**Elastic constant C13, maximum zone-centre phonon frequency without LO shift and bulk modulus for crystals of space group R3c**

This table lists elastic constant C13, maximum zone-centre phonon frequency without LO shift and bulk modulus for 11 crystals of space group R3c. All values were calculated with PET-MAD-S 1.6 in UPET.

```
crystal  C13 (GPa)  max. phonon at Γ, no LO shift (cm⁻¹)  bulk modulus (GPa)
HfZnO3       116.7                                 766.2                 180
ZnSiO3       111.5                                 835.0                 250
CaHgF3        45.7                                 416.3                  57
SrHgF3        43.0                                 372.9                  48
LiSbS3        36.7                                 334.1                  51
LiAgH3        33.9                                1404.9                  48
Cu3AsS3       33.5                                 362.6                  46
HgPbF3        30.8                                 325.1                  45
SrHgBr3       22.6                                 140.1                  26
CaHgI3        20.2                                 165.7                  21
Na3AsS3       15.0                                 355.9                  25
```

The maximum zone-centre phonon frequency without LO shift ranges from 140.1 cm⁻¹ for SrHgBr3 to 1404.9 cm⁻¹ for LiAgH3. A higher bulk modulus tends to go with a higher maximum zone-centre phonon frequency without LO shift. Compare CaHgF3 with LiAgH3. The bulk modulus of CaHgF3, 57 GPa, is higher than the 48 GPa of LiAgH3. The maximum zone-centre phonon frequency without LO shift of CaHgF3, 416.3 cm⁻¹, is lower than the 1404.9 cm⁻¹ of LiAgH3. This goes against the tendency. For the 5 crystals that contain mercury, the maximum zone-centre phonon frequency without LO shift averages 284.0 cm⁻¹. For all others it averages 676.5 cm⁻¹.